Crystals that contain tin: mean nearest-neighbour distance, formation energy and density

This page gathers mean nearest-neighbour distance, formation energy and density for 14 crystals that contain tin. None of these numbers are measured. They come from PBE calculations run in Quantum ESPRESSO. Unlike the other columns, the mean atomic mass is taken from the formula and not from the calculations.

| crystal | structure | mean nearest-neighbour distance (Å) | formation energy (eV/atom) | mean atomic mass (u) | density (g/cm³) |
|---|---|---|---|---|---|
| Si3Sn | R3 | 2.4301 | 0.11 | 51 | 3.54 |
| SnPbCl4 | R-3m | 3.0228 | -1.11 | 78 | 4.50 |
| SnO2 | P3_221 | 1.9691 | -1.25 | 50 | 4.56 |
| Si3Sn2C3 | P3m1 | 1.9815 | 0.56 | 45 | 4.63 |
| Mg2SnO4 | spinel | 2.0252 | -2.20 | 33 | 4.71 |
| GeSn | R-3m | 2.5977 | 0.03 | 96 | 5.28 |
| TiSnO4 | I4_1md | 1.9825 | -2.28 | 38 | 5.48 |
| ScCuSn2O6 | R3 | 2.0594 | -1.81 | 44 | 5.87 |
| ZrSnH3 | Cmcm | 1.9686 | -0.20 | 43 | 5.90 |
| BaZr2SnO6 | I-42m | 2.2346 | -2.82 | 53 | 6.07 |
| Sr4Zr2SnPbO12 | P4/m | 2.1962 | -2.62 | 53 | 6.09 |
| SnTe | rock salt | 3.2036 | -0.29 | 123 | 6.22 |
| Hf2SiSnO8 | P-1 | 1.9213 | -2.66 | 53 | 7.68 |
| Fe3Co2NiSn6 | Cmmm | 2.6311 | -0.06 | 88 | 8.23 |

On the whole, a larger mean nearest-neighbour distance goes with a higher mean atomic mass in this table. Expect some exceptions. Compare Mg2SnO4 with Hf2SiSnO8: Mg2SnO4 has a larger mean nearest-neighbour distance (2.0252 Å versus 1.9213 Å), and still its mean atomic mass of 33 u is lower than the 53 u of Hf2SiSnO8. The mean nearest-neighbour distance ranges from 1.9213 Å for Hf2SiSnO8 up to 3.2036 Å for SnTe.

These results say nothing about whether each crystal can be made. A few of them exist only on paper.